Here 9 crystals that contain manganese are listed with density and mean nearest-neighbour distance. These values were calculated in the chgnet package with CHGNet 0.3.0+D3(BJ).

```
crystal                    density (g/cm³)  mean nearest-neighbour distance (Å)
KNaMnF4 (I4mm)                         2.9                                2.172
RbKMnF4 (I4mm)                         3.5                                2.283
RbKMn2F6 (Fm-3m)                       3.8                                2.304
CsKMnF4 (I4mm)                         3.9                                2.333
RbMnF3 (cubic perovskite)              4.2                                2.314
MnCd2S3 (Imm2)                         4.4                                2.428
KMnTlF4 (I4mm)                         5.2                                2.260
MnBi2Te2Se2 (R-3m)                     7.6                                2.874
MnBi2Te4 (R-3m)                        7.7                                2.948
```

The density is highest for MnBi2Te4 (7.7 g/cm³). It is lowest for KNaMnF4 (2.9 g/cm³). In most pairs of crystals, the one with the larger mean nearest-neighbour distance also has the higher density. The tendency fails for CsKMnF4 and KMnTlF4. The mean nearest-neighbour distance is 2.333 Å for CsKMnF4 and 2.260 Å for KMnTlF4. The density is 3.9 g/cm³ for CsKMnF4 and 5.2 g/cm³ for KMnTlF4, so that of CsKMnF4 is lower. Split the table by whether the crystals contain fluorine. The 6 that do have a mean density of 3.9 g/cm³. The others have a mean of 6.6 g/cm³.